Calculated maximum gap near the Fermi level and outward shift of the neighbours of sulfur vacancies

This table collects calculated maximum gap near the Fermi level and outward shift of the neighbours for 15 sulfur vacancies, obtained with PBE+D3(BJ) in VASP 6.6.1.

| crystal | crystal structure | defect | max. gap near the Fermi level (eV) | mean outward shift of neighbours (Å) |
|---|---|---|---|---|
| HfSeS | P3m1 | S vacancy, cell of 26 atoms | 0.88 | 0.32 |
| Hf2TiS6 | P-3m1 | S vacancy (site 2 of 3), cell of 35 atoms | 0.36 | 0.27 |
| Sn2SeS3 | P3m1 | S vacancy (site 2 of 6), cell of 35 atoms | 0.47 | 0.05 |
| Sn3SeS5 | P3m1 | S vacancy (site 2 of 5), cell of 35 atoms | 0.64 | 0.01 |
| HfSnSeS3 | P3m1 | S vacancy (site 1 of 3), cell of 23 atoms | 0.54 | 0.01 |
| MoSeS | P3m1 | S vacancy (site 2 of 4), cell of 35 atoms | 0.23 | 0.00 |
| W3MoS8 | Imm2 | S vacancy (site 3 of 4), cell of 23 atoms | 0.44 | −0.04 |
| WS2 | P6_3/mmc | S vacancy, −1.5% biaxial strain in the (0001) plane, cell of 23 atoms | 0.54 | −0.04 |
| TiSnS4 | P-3m1 | S vacancy (next to 3 Sn), cell of 23 atoms | 0.30 | −0.04 |
| WMoSeS3 | P3m1 | S vacancy (site 2 of 6), cell of 35 atoms | 0.47 | −0.05 |
| Ga4Se3S | P3m1 | S vacancy, −2.4% biaxial strain in the (0001) plane, cell of 31 atoms | 0.42 | −0.18 |
| GaInS2 | R3m | S vacancy (next to 3 Ga), cell of 27 atoms | 0.72 | −0.22 |
| Al2SeS | R3m | S vacancy, cell of 27 atoms | 1.10 | −0.24 |
| ZnIn2S4 | R3m | S vacancy (next to 4 In), cell of 27 atoms | 0.80 | −0.26 |
| In4Te2SeS | P3m1 | S vacancy, cell of 31 atoms | 0.28 | −0.30 |

The outward shift of the neighbours ranges from −0.30 Å for the S vacancy in In4Te2SeS to 0.32 Å for the S vacancy in HfSeS. Across the table, knowing the outward shift of the neighbours of a crystal says little about its maximum gap near the Fermi level.